This table presents the volume per atom, effective electron mass and formation energy of 9 crystals that contain arsenic. The values were computed with PBEsol using VASP.

| crystal | structure | volume per atom (Å³) | electron mass (mₑ) | formation energy (eV/atom) |
|---|---|---|---|---|
| VZnAsO6 | Cm | 12.156 | 2.385 | −1.712 |
| CaZn2As2 | P-3m1 | 20.403 | 0.192 | −0.648 |
| Ag2AsPN4 | I-4 | 11.758 | 0.289 | 0.161 |
| BaLa3As3S | P-6m2 | 33.883 | 1.138 | −1.373 |
| Y2GaAsN4 | Pm | 15.122 | 2.586 | −0.777 |
| Ga4In2As3P3 | P1 | 23.008 | 0.046 | −0.287 |
| TlAsF6 | R-3 | 15.337 | 1.018 | −2.146 |
| Al3In2Sb2As3 | Cm | 27.439 | 0.051 | −0.207 |
| Y2AsN | P3m1 | 24.005 | 0.299 | −1.126 |

Of all the entries, Ag2AsPN4 shows the highest formation energy (0.161 eV/atom) and TlAsF6 the lowest (−2.146 eV/atom). A higher formation energy is usually accompanied by a smaller effective electron mass in this table. Not every pair follows the trend. Y2GaAsN4, whose formation energy is higher than that of TlAsF6 (−0.777 eV/atom versus −2.146 eV/atom), has an effective electron mass of 2.586 mₑ, which is larger than the 1.018 mₑ found for TlAsF6.